The table lists the static permittivity and basal-plane lattice thermal conductivity at 300 K of 8 crystals of three elements. All values were calculated with PBEsol in VASP.

```
crystal          static relative permittivity  basal-plane lattice thermal conductivity at 300 K (W/(m K))
Mg2ZnS3 (P-3m1)                          23.4                                                         2.45
Zn2BeS3 (R3m)                             8.5                                                        23.23
Sr2AsBr (R-3m)                           13.1                                                         1.88
CaCO3 (R-3c)                              8.7                                                         3.06
CdAs2O6 (P-31m)                          11.1                                                        12.95
MgZnO2 (R3m)                              7.6                                                        47.77
CsLaTe2 (R-3m)                           12.8                                                         1.81
ScAl2N3 (I-4m2)                          10.3                                                       112.34
```

In most pairs of crystals, the one with the higher basal-plane lattice thermal conductivity at 300 K has the lower static permittivity. Not every crystal fits. Mg2ZnS3 has the higher basal-plane lattice thermal conductivity at 300 K (2.45 W/(m K), against 1.81 W/(m K) for CsLaTe2) but the higher static permittivity (23.4, against 12.8). The mean static permittivity is 9.1 for the 3 crystals that contain oxygen and 13.6 for all others.